The table gives the lattice parameter b, density and lattice parameter a calculated for 10 crystals of space group P2/c that contain oxygen. The calculations were performed with SevenNet at the SevenNet-l3i5 level. The mean atomic mass was obtained from the formula and not from the calculations.

| crystal | b (Å) | density (g/cm³) | a (Å) | mean atomic mass (u) |
|---|---|---|---|---|
| GdTaO4 | 5.59 | 8.6 | 5.20 | 67 |
| GaInAg2O4 | 6.41 | 6.9 | 6.60 | 58 |
| TaGaO4 | 5.64 | 7.9 | 4.65 | 52 |
| ZnWO4 | 5.80 | 7.5 | 4.74 | 52 |
| NiWO4 | 5.74 | 7.5 | 4.68 | 51 |
| SnSiO3 | 4.84 | 4.6 | 5.45 | 39 |
| NbGaO4 | 5.66 | 5.7 | 4.68 | 38 |
| Zn2SO4 | 4.59 | 3.5 | 5.49 | 32 |
| NbAlO4 | 5.53 | 4.9 | 4.59 | 31 |
| Mg2SO4 | 4.52 | 2.2 | 5.77 | 21 |

Of all entries, GaInAg2O4 shows the largest lattice parameter b (6.41 Å) and Mg2SO4 the smallest (4.52 Å). A tendency for the mean atomic mass to be higher in crystals whose lattice parameter b is larger can be seen in the table. A deviation is observed for NiWO4 compared with GdTaO4. Its lattice parameter b is larger (5.74 Å against 5.59 Å), but its mean atomic mass (51 u) is lower than that of GdTaO4 (67 u). Nearly the same lattice parameter b is calculated for GdTaO4 (5.59 Å) and NbGaO4 (5.66 Å), while the values of the mean atomic mass, 67 u and 38 u, are clearly different.